For 11 crystals of space group Pmmm, the formation energy and density were calculated with LDA in VASP 6.6.1. The values are collected in the following table. The mean atomic mass follows from the chemical formula, so it does not depend on the calculations.

| crystal | formation energy (eV/atom) | density (g/cm³) | mean atomic mass (u) |
|---|---|---|---|
| Ta3W5 | -0.092 | 18.904 | 182.8 |
| LiCdAu2Pt4 | -0.165 | 17.509 | 161.7 |
| CrFeNi4Pt2 | -0.096 | 13.118 | 91.6 |
| Fe5Co6Pt | 0.030 | 10.526 | 69.0 |
| NbCoRuMo | -0.021 | 10.501 | 87.2 |
| Pt3PbS4 | -0.392 | 9.360 | 115.1 |
| VWSi2 | -0.144 | 9.129 | 72.7 |
| Pt3SnS4 | -0.425 | 8.748 | 104.0 |
| Pt3GeS4 | -0.368 | 8.691 | 98.3 |
| SiGeSn6O16 | -2.139 | 6.703 | 44.5 |
| ZrTi7Si8 | -0.616 | 4.740 | 40.7 |

Of all entries, Fe5Co6Pt shows the highest formation energy and SiGeSn6O16 the lowest, with values of 0.030 eV/atom and -2.139 eV/atom. For most pairs of crystals, the one with the higher formation energy also has the higher density. One counterexample is NbCoRuMo, whose formation energy of -0.021 eV/atom is higher than that of LiCdAu2Pt4 (-0.165 eV/atom). Its density of 10.501 g/cm³ is nevertheless lower than the 17.509 g/cm³ found for LiCdAu2Pt4.

Volumes from LDA usually fall slightly short of measured ones, which makes the densities slightly too high.